### Band gap and net spin moment per atom of crystals that contain sodium

This table contains calculated values of the band gap and net spin moment per atom for 9 crystals that contain sodium. The calculations were made with LDA in GPAW 26.7.0. Prior to these calculations, the structures had been relaxed with r2SCAN. The mean atomic mass column follows directly from the formula, not from the calculations.

```
crystal           mean atomic mass (u)  band gap (eV)  net moment per atom (μB)
Na3CrCl6 (P-31c)                 33.37            1.6                     0.300
NaY2FeO6 (R-3)                   35.26            0.7                     0.300
NaCrS2 (R-3m)                    34.78            0.8                     0.750
K3NaCrCl6 (R-3m)                 36.82            0.0                     0.364
KNaMnCl6 (P312)                  36.64            1.5                     0.333
NaSc2FeO6 (R-3)                  26.47            0.8                     0.300
Na3CrI6 (P-31c)                  88.24            1.2                     0.300
K3NaCuCl6 (R-3m)                 37.87            0.0                     0.071
Na2CuF4 (P2_1/c)                 26.50            0.7                     0.143
```

Sorting by the band gap does not bring the net spin moment per atom into any recognisable order. NaCrS2 has the largest net spin moment per atom of the table, 0.750 μB, and K3NaCuCl6 the smallest, 0.071 μB.